I ran PW91 calculations in SIESTA 5.4.2 on 13 films with (110) faces, and the table below collects their electron affinity, minimum direct gap and ionisation energy. The crystal structures were relaxed beforehand with PBEsol.

| crystal | crystal structure | film | electron affinity (eV) | minimum direct gap (eV) | ionisation energy (eV) |
|---|---|---|---|---|---|
| GaAs(110) | zinc blende | 10.1 Å | 4.016 | 1.17 | 4.860 |
| HfNiSi(110) | half-Heusler | 4.0 Å | 3.326 | 0.33 | 3.586 |
| SnSiO4(110) | C222_1 | 5.1 Å | 5.627 | 2.90 | 8.274 |
| CdGeAs2(110) | I-42d | 12.6 Å | 4.290 | 0.77 | 4.942 |
| GaCuSe2(110) | I-42d | 4.0 Å | 3.535 | 2.06 | 5.516 |
| V2Zn2O7(110) | C2/m | 10.1 Å | 4.947 | 2.43 | 7.289 |
| Sn2SeS3(110) | Imm2 | 5.2 Å | 4.452 | 1.29 | 5.503 |
| Si4PN3O2(110) | – | 9 Å, P at the surface | 3.843 | 1.92 | 5.703 |
| ZrTiO4(110) | C2/m | 10.9 Å | 3.876 | 3.17 | 7.044 |
| Si2N2O(110) | – | 9 Å, N at the surface | 3.092 | 3.84 | 6.742 |
| InAs(110) | zinc blende | 8.6 Å | 3.919 | 0.98 | 4.896 |
| In2Si2O7(110) | C2/m | 5.2 Å | 5.180 | 2.13 | 7.244 |
| Pb5Se4S(110) | I4/mmm | 12.1 Å | 3.387 | 1.01 | 4.394 |

Where the minimum direct gap is larger, the ionisation energy is usually higher too. Compare Si2N2O(110) with V2Zn2O7(110): Si2N2O(110) has the larger minimum direct gap (3.84 eV versus 2.43 eV), but an ionisation energy (6.742 eV) that is lower than that of V2Zn2O7(110) (7.289 eV).

The largest minimum direct gap in the table belongs to Si2N2O(110), at 3.84 eV, and the smallest to HfNiSi(110), at 0.33 eV. The 6 crystals that contain oxygen have a mean minimum direct gap of 2.73 eV. The others average 1.09 eV.